### Crystals of two elements, elastic constant C44, elastic constant C13 and density

For each of 9 crystals of two elements, the table gives elastic constant C44, elastic constant C13 and density. These are PET-OMAD-S results obtained with UPET 0.3.1.

| crystal | structure | C44 (GPa) | C13 (GPa) | density (g/cm³) |
|---|---|---|---|---|
| AgIr3 | P4/mmm | 112.5 | 175.00 | 19.34 |
| NbAl5 | R-3c | 98.3 | 62.71 | 3.96 |
| Ta3Si5 | P4/mmm | 71.4 | 157.71 | 9.58 |
| V2B | CdI2 type | 50.4 | 114.46 | 5.62 |
| Ag3Pt | P6_3/mmc | 43.6 | 95.29 | 13.35 |
| TeO2 | P4_32_12 | 32.4 | 33.23 | 6.09 |
| BaAl2 | P4/nmm | 21.7 | 21.86 | 3.78 |
| BeCl2 | P3_121 | 18.6 | 12.84 | 2.15 |
| NaHg2 | P6/mmm | 8.6 | 16.68 | 10.10 |

Of the crystals listed, AgIr3 has the highest elastic constant C13 and BeCl2 the lowest. Elastic constant C44 and elastic constant C13 tend to rise together: where elastic constant C44 is higher, elastic constant C13 is mostly higher. Against the tendency: elastic constant C44 98.3 GPa for NbAl5 and 50.4 GPa for V2B, elastic constant C13 62.71 GPa and 114.46 GPa. The elastic constant C13 of NbAl5 is thus lower despite its higher elastic constant C44.